This table gives the shear modulus, Debye temperature, longitudinal speed of sound and electronic permittivity of 13 crystals that contain lead. The figures were calculated, using PBEsol within Quantum ESPRESSO.

```
crystal    structure  shear modulus (GPa)  elastic Debye temperature (K)  longitudinal speed of sound (km/s)  electronic relative permittivity
Si4GePbN8      F-43m                  159                          784.8                                 8.6                               6.7
Si4PbC5          I-4                  152                          766.8                                 8.5                               8.6
Ba2TiPbO6      Fm-3m                   85                          467.4                                 5.9                               6.1
Sr3PbS4        Pm-3m                   33                          291.9                                 4.6                               7.8
MgPbS2          Pmmn                   33                          286.5                                 4.4                               9.6
Sn3PbF8        Pm-3m                   23                          256.5                                 4.2                               3.8
BaPb3F8        Pm-3m                   24                          237.4                                 3.8                               3.1
PbF2        fluorite                   24                          226.8                                 3.7                               3.4
Ba3PbSe4       Pm-3m                   22                          202.2                                 3.5                               7.9
Sr3PbTe4       Pm-3m                   21                          193.5                                 3.4                               9.3
PbBrF         P4/nmm                   19                          185.6                                 3.0                               5.5
Ba3PbTe4       Pm-3m                   18                          167.7                                 3.1                               9.2
PbIF          P4/nmm                   12                          141.7                                 2.2                               6.0
```

- The highest Debye temperature in the table belongs to Si4GePbN8, at 784.8 K, and the lowest to PbIF, at 141.7 K.
- As a general trend, a crystal with a higher Debye temperature tends to have a higher longitudinal speed of sound too.
- Compare PbBrF with Ba3PbTe4. The Debye temperature is 185.6 K for PbBrF and 167.7 K for Ba3PbTe4, so PbBrF has the higher Debye temperature, but its longitudinal speed of sound is lower: 3.0 km/s against 3.1 km/s.